**Calculated minimum direct gaps of crystals of space group P4/mmm that contain oxygen**

In this exercise we work with 14 crystals of space group P4/mmm that contain oxygen, whose minimum direct gaps were computed at the HSE06@PBE level in GPAW 26.7.0. All geometries come from an earlier relaxation with PBEsol. Mean atomic masses need no calculation of this kind, since they follow from the formula.

```
crystal	mean atomic mass (u)	minimum direct gap (eV)
LuBi2BrO4	92.1	2.90
LaTa2TlO7	74.3	4.27
BaHf2SnO6	70.9	4.33
GaPb2SbO6	70.2	1.94
KLaHf2O6	63.1	5.46
SrZrSnPbO6	60.1	4.02
CsNb2BiO7	58.2	4.09
Sr2ZrPbO6	57.0	2.79
RbLaSn2O6	55.8	3.46
BaZr2SnO6	53.4	4.25
CsNb2SbO7	50.2	3.84
SrZr2SnO6	48.5	4.20
Sr2NbGaO6	43.4	3.46
K2NbSbO6	38.9	2.94
```

At the top of the range stands KLaHf2O6, with a minimum direct gap of 5.46 eV. At the bottom stands GaPb2SbO6, with 1.94 eV. No clear connection between mean atomic mass and minimum direct gap can be read from these values.

Similar mean atomic mass does not guarantee similar minimum direct gap, as BaHf2SnO6 (70.9 u, 4.33 eV) and GaPb2SbO6 (70.2 u, 1.94 eV) show. Splitting the table helps. For the 3 crystals that contain antimony, the mean minimum direct gap is 2.91 eV, and for the remaining ones it is 3.93 eV.